## Density and mean nearest-neighbour distance of crystals that contain chromium

The density and mean nearest-neighbour distance tabulated here were calculated for 16 crystals that contain chromium. The calculations used LAK and were run in VASP 6.6.1. Of the quantities tabulated, only the mean atomic mass is obtained from the formula rather than calculated.

```
crystal             mean atomic mass (u)  density (g/cm³)  mean nearest-neighbour distance (Å)
CrRe2 (P-3m1)                      141.5            16.53                               2.6671
CrWMo2N4 (P-3m1)                    60.5            10.20                               2.1449
CrMo3 (Fm-3m)                       85.0             9.24                               2.7065
CrMo (CsCl type)                    74.0             8.70                               2.6373
HfCr2N3 (I4/mmm)                    54.1             8.65                               2.1012
Cr12CdHgGe2 (Fm-3)                  67.6             8.54                               2.2161
Cr3Mo (Fm-3m)                       63.0             8.07                               2.5630
Cr6CdGe (Pm-3)                      62.1             7.86                               2.2211
NbCr2MoN2 (P4mm)                    53.5             7.85                               2.0934
TiNbCr2N2 (P4mm)                    45.5             6.77                               2.0888
CrN (WC type)                       33.0             6.69                               2.0296
Cr2Al (I4/mmm)                      43.7             5.71                               2.4665
Cr2HgS4 (spinel)                    61.8             5.03                               2.4709
CaY2CrO6 (R-3)                      36.6             4.68                               2.0419
Cs2NaCrF6 (Fm-3m)                   45.5             4.63                               2.2194
RbKCrF6 (F-43m)                     32.3             3.47                               2.0816
```

At 16.53 g/cm³, the density of CrRe2 exceeds that of every other entry, and at 3.47 g/cm³, the density of RbKCrF6 is below all the rest. The density and the mean atomic mass broadly rise together: entries whose density is higher mostly have a mean atomic mass that is higher too.

CrWMo2N4 and Cr12CdHgGe2 illustrate an exception: the density of CrWMo2N4 (10.20 g/cm³) is higher than that of Cr12CdHgGe2 (8.54 g/cm³), but the mean atomic mass of CrWMo2N4 (60.5 u) is lower than that of Cr12CdHgGe2 (67.6 u). Although its atoms are heavier, Cr12CdHgGe2 is the less dense of the two because they take up more room, 13.153 Å³ per atom against 9.847 Å³ for CrWMo2N4. Another exception is found in CrN and Cs2NaCrF6. Although CrN has the higher density, at 6.69 g/cm³ compared with 4.63 g/cm³, its mean atomic mass is lower, being 33.0 u against 45.5 u for Cs2NaCrF6. Volume per atom decides the comparison here. At 16.322 Å³ for Cs2NaCrF6 and 8.193 Å³ for CrN, it more than offsets the heavier atoms of Cs2NaCrF6, which is why Cs2NaCrF6 is less dense.